Crystals that contain tellurium: effective electron mass, band gap, effective hole mass and volume per atom

The following table contains effective electron mass, band gap, effective hole mass and volume per atom for 8 crystals that contain tellurium. The values were calculated with SIESTA 5.4.2 at the PBE level.

```
crystal        structure  electron mass (mₑ)  band gap (eV)  hole mass (mₑ)  volume per atom (Å³)
ZnCdTe2            P-4m2                 0.1          0.912            0.17                  32.2
Zn8Te5Se2S            Pm                 0.1          0.579            0.20                  27.5
NaInTe2           I4/mcm                 0.2          0.525            0.52                  32.0
Cs2Y2Cd2TeSe5       Amm2                 0.2          2.031            0.45                  34.2
Mg3Te2Se           P-6m2                 0.3          0.539            0.41                  25.6
SrTe           rock salt                 0.3          2.091            0.35                  37.7
CsYCdTe2Se          Cmcm                 0.3          1.583            0.41                  36.1
ZnSnTeSe            P3m1                 0.4          0.486            0.31                  32.7
```

- The largest volume per atom in the table is found for SrTe (37.7 Å³), the smallest for Mg3Te2Se (25.6 Å³).
- The volume per atom is mostly larger where the band gap is larger.
- An exception is formed by Zn8Te5Se2S and ZnSnTeSe: the band gap of Zn8Te5Se2S (0.579 eV) is larger than that of ZnSnTeSe (0.486 eV), yet its volume per atom (27.5 Å³) is smaller than that of ZnSnTeSe (32.7 Å³).